### Lattice parameter c and volume per atom of crystals of space group Cmme that contain oxygen

Using GPAW with PBE, we computed the lattice parameter c and volume per atom of 8 crystals of space group Cmme that contain oxygen, and the table reports the results.

```
crystal,c (Å),volume per atom (Å³)
CuAuO,4.3910,15.94
InCuO,4.4610,18.66
InAgO,4.6090,20.65
TlCuO,4.3661,20.94
InAuO,4.7717,21.53
Pb2ClOF,5.8656,21.81
InHgO,6.5042,23.66
Ba2ClOF,6.2275,26.79
```

The lattice parameter c ranges from 4.3661 Å for TlCuO to 6.5042 Å for InHgO. The lattice parameter c and the volume per atom broadly rise together: a larger lattice parameter c usually goes with a larger volume per atom. An example that departs from the trend is InCuO. Its lattice parameter c of 4.4610 Å lies above the 4.3661 Å of TlCuO, yet its volume per atom is smaller: 18.66 Å³ against 20.94 Å³.

Volumes obtained with PBE are usually slightly larger than measured, which makes the densities slightly too low.